The table below lists the gap between filled and empty levels and maximum shift of a host atom of 11 point defects in crystals that contain oxygen, all calculated with r2SCAN+rVV10 in the unnamed plane-wave code.

<table>
<tr><th>crystal</th><th>crystal structure</th><th>defect</th><th>gap between filled and empty levels (eV)</th><th>max. shift of a host atom (Å)</th></tr>
<tr><td>CdSiSnO5</td><td>C2/c</td><td>Cd vacancy, cell of 47 atoms</td><td>0.211</td><td>0.2</td></tr>
<tr><td>ZrHf3O8</td><td>P-4m2</td><td>Zr interstitial, cell of 49 atoms</td><td>1.129</td><td>0.2</td></tr>
<tr><td>Ge2SnO6</td><td>C2</td><td>O vacancy (site 3 of 3), cell of 35 atoms</td><td>3.055</td><td>0.3</td></tr>
<tr><td>Ti3O</td><td>P-31c</td><td>B interstitial, cell of 49 atoms</td><td>0.000</td><td>0.0</td></tr>
<tr><td>ScAl3O6</td><td>R3</td><td>Al vacancy (site 1 of 3), cell of 39 atoms</td><td>0.481</td><td>0.5</td></tr>
<tr><td>Lu3GaO6</td><td>R-3</td><td>O vacancy (site 1 of 2), cell of 39 atoms</td><td>3.161</td><td>0.6</td></tr>
<tr><td>PbTiO3</td><td>P4mm</td><td>Pb vacancy, +2% biaxial strain in the (001) plane, cell of 39 atoms</td><td>0.000</td><td>0.1</td></tr>
<tr><td>YTaPb2O6</td><td>Amm2</td><td>Pb interstitial, cell of 31 atoms</td><td>0.000</td><td>1.0</td></tr>
<tr><td>LaOF</td><td>R-3m</td><td>La vacancy, cell of 23 atoms</td><td>0.756</td><td>0.2</td></tr>
<tr><td>TiO2</td><td>Fd-3m</td><td>O vacancy, cell of 23 atoms</td><td>1.000</td><td>0.2</td></tr>
<tr><td>CrO3</td><td>Ama2</td><td>O vacancy (site 3 of 3), cell of 31 atoms</td><td>0.099</td><td>1.9</td></tr>
</table>

Knowing the gap between filled and empty levels of a crystal here tells you little about its maximum shift of a host atom, since the two show no clear connection.